The table below lists the work function and density of states near the Fermi level of 15 films that contain antimony, calculated with PBEsol in GPAW. The structures used here come from an earlier relaxation with PBE, not with the method used for these values.

```
crystal,crystal structure,film,work function (eV),DOS within 0.2 eV of the Fermi level (states/eV per atom)
Ba2AlSb(010),–,"10 Å, Sb at the surface",2.85,0.926
Nb5Sb4(001),I4/m,3.6 Å,4.34,0.897
Ba4Al2SbP(010),–,"10 Å, P at the surface",2.68,0.863
Rh3Ge2Sb(100),–,"9 Å, Sb at the surface",4.51,0.744
PbBi2Sb(11-20),–,"9 Å, Pb at the surface",3.76,0.611
In2Sb(110),–,"15 Å, Sb at the surface",4.53,0.572
InAuSb2(11-20),R3m,9.0 Å,4.58,0.562
MnSb(10-10),NiAs type,10.6 Å,4.60,0.558
NiSb2(010),Pnnm,15.9 Å,4.53,0.504
GaSb(110),P4/mmm,11.6 Å,4.44,0.455
In5Bi3Sb2(100),–,"12 Å, Sb at the surface",4.33,0.437
In2SbP(11-20),–,"8 Å, P at the surface",4.10,0.386
Li2PtSb(110),F-43m,13.5 Å,4.08,0.345
LuScSb2(001),–,"12 Å, Lu at the surface",4.26,0.196
ScSb(001),–,"12 Å, Sc at the surface",4.39,0.183
```

MnSb(10-10) has the largest work function in the table, 4.60 eV, and Ba4Al2SbP(010) the smallest, 2.68 eV. Knowing the density of states near the Fermi level of one of these crystals doesn't tell you much about its work function.